We consider 11 crystals of two elements. Their band gaps were calculated with GPAW 26.7.0 at the GLLB-SC level and are listed below. Structural relaxation was carried out beforehand, with PBEsol. The column with the mean atomic mass requires no calculation, since it is determined by the formula alone.

\begin{tabular}{lrr}
\hline
crystal & band gap (eV) & mean atomic mass (u) \\
\hline
GeO2 (P4\_2/mnm) & 3.4 & 34.9 \\
GeF2 (P4\_12\_12) & 6.2 & 36.9 \\
Ge3N4 (P31c) & 3.7 & 39.1 \\
Si2Ge (C2/m) & 0.9 & 42.9 \\
GaCl2 (Pnna) & 5.1 & 46.9 \\
SnO2 (P4\_2/nmc) & 2.7 & 50.2 \\
ZrS2 (P2\_1/c) & 1.4 & 51.8 \\
Ta2O5 (Pmm2) & 4.3 & 63.1 \\
RbBr (CsCl type) & 7.9 & 82.7 \\
RuSe2 (Pa-3) & 1.0 & 86.3 \\
BaI2 (Pnma) & 5.5 & 130.4 \\
\hline
\end{tabular}

For this set, the mean atomic mass and the band gap appear to be unrelated. The band gap ranges from 0.9 eV for Si2Ge to 7.9 eV for RbBr.